The table lists distance to the site's neighbours, change in volume per atom and substitution energy for 13 zirconium-doped crystals that contain oxygen, calculated with PET-OMat-S+D3(BJ) in UPET.

| crystal | crystal structure | defect | mean distance to neighbours (Å) | change in volume (%) | substitution energy (eV) |
|---|---|---|---|---|---|
| LaAlO3 | Imma | Zr-doped, cell of 40 atoms | 2.5937 | -0.86 | 2.55 |
| LuYO3 | P3m1 | Zr-doped, cell of 30 atoms | 2.2079 | -1.26 | 1.31 |
| La2O3 | P-3m1 | Zr-doped, cell of 30 atoms | 2.2556 | -2.66 | 1.21 |
| Ta2O5 | Pbam | Zr-doped, cell of 28 atoms | 2.0324 | 1.90 | 0.58 |
| HfTiO4 | I-4m2 | Zr-doped, cell of 30 atoms | 2.0792 | 0.30 | 0.43 |
| Hf3TiO8 | I-42m | Zr-doped, cell of 24 atoms | 2.0574 | 0.35 | 0.28 |
| Sr3Ti2O7 | I4/mmm | Zr-doped, cell of 48 atoms | 2.0565 | 1.94 | -0.30 |
| SrTiO3 | cubic perovskite | Zr-doped, cell of 35 atoms | 2.0562 | 2.65 | -0.43 |
| KLiNb2O6 | C2 | Zr-doped, cell of 30 atoms | 2.0900 | 0.36 | -0.45 |
| Ga2O3 | C2/m | Zr-doped, cell of 30 atoms | 1.9597 | 2.67 | -2.44 |
| In2O3 | R-3c | Zr-doped, cell of 30 atoms | 2.1377 | 0.59 | -4.34 |
| In2Si2O7 | C2/m | Zr-doped, cell of 44 atoms | 2.1118 | 0.11 | -4.47 |
| GaInO3 | R32 | Zr-doped, cell of 40 atoms | 2.1286 | 0.08 | -4.53 |

With 2.67 %, Zr-doped Ga2O3 tops the table in change in volume per atom. At the bottom is Zr-doped La2O3, with -2.66 %. Where the change in volume per atom is larger, the distance to the site's neighbours is usually smaller. One case against the tendency is Zr-doped In2O3 versus Zr-doped HfTiO4: change in volume per atom 0.59 % against 0.30 %, but distance to the site's neighbours 2.1377 Å against 2.0792 Å, so the distance to the site's neighbours of Zr-doped In2O3 is larger.

These defects carry no charge, and their energies assume atoms exchanged with the pure elements.